Computed ionisation energy and electron affinity for films with (010) faces

Below are 9 films with (010) faces with their ionisation energy and electron affinity, each calculated with PBEsol using GPAW. The crystal structures come from an earlier relaxation with a different method, r2SCAN.

```
crystal          crystal structure    film  ionisation energy (eV)  electron affinity (eV)
Ta2O5(010)                    Cmmm  19.7 Å                    5.66                   4.921
RuAs4(010)                  P2_1/c  10.2 Å                    4.83                   4.758
Cd3SeS2(010)                  Imm2  12.6 Å                    5.85                   4.624
Ga4Sb3As(010)                   Cm   6.4 Å                    4.66                   4.552
Al2GaAsP2(010)                Imm2   9.8 Å                    5.33                   4.482
GaIn2Sb3(010)                 Imm2  20.3 Å                    4.46                   4.315
Al2Ga2AsP3(010)                 Cm   7.9 Å                    5.42                   4.160
GaIn2SbAs2(010)                 Cm   4.3 Å                    4.95                   3.572
CaH2(010)                     Pnma   3.5 Å                    5.47                   2.037
```

No clear pattern connects the electron affinities in this table with the ionisation energies. Averaged over the 3 crystals that contain antimony, the ionisation energy is 4.69 eV. The remaining crystals average 5.43 eV. At 5.85 eV, the ionisation energy of Cd3SeS2(010) is the highest in the table. The lowest ionisation energy belongs to GaIn2Sb3(010), with 4.46 eV.